The density and formation energy of crystals that contain selenium

In the table below are the density and formation energy of 12 crystals that contain selenium. These values were not taken from elsewhere but calculated by us with PET-MAD-S 1.6 in UPET.

| crystal | structure | density (g/cm³) | formation energy (eV/atom) |
|---|---|---|---|
| Hg3Pb3Se4S2 | P4mm | 8.510 | −0.368 |
| Pb3TeSe2 | P2_1/m | 7.984 | −0.623 |
| SnPb4SeS4 | I4mm | 7.082 | −0.637 |
| Cd4TeSe3 | R-3m | 6.983 | −0.588 |
| VAg3Se4 | I-43m | 6.713 | −0.262 |
| HfZnCu2Se4 | I-42m | 6.241 | −0.739 |
| Nb4P4SeS3 | C2 | 5.600 | −0.931 |
| Ge8Se5S3 | C2/m | 5.184 | −0.145 |
| LiSbSe2 | Cm | 4.877 | −0.708 |
| Al2CuAgSe4 | I-4 | 4.870 | −0.741 |
| MgZn3Se4 | P-43m | 4.722 | −1.009 |
| Mg5Cd3Se3S5 | Cm | 3.562 | −1.302 |

The table suggests that a higher density goes, more often than not, with a higher formation energy. The comparison between SnPb4SeS4 and Ge8Se5S3 runs the other way. Although the density of SnPb4SeS4 is higher, at 7.082 g/cm³ against 5.184 g/cm³, its formation energy is lower, at −0.637 eV/atom against −0.145 eV/atom.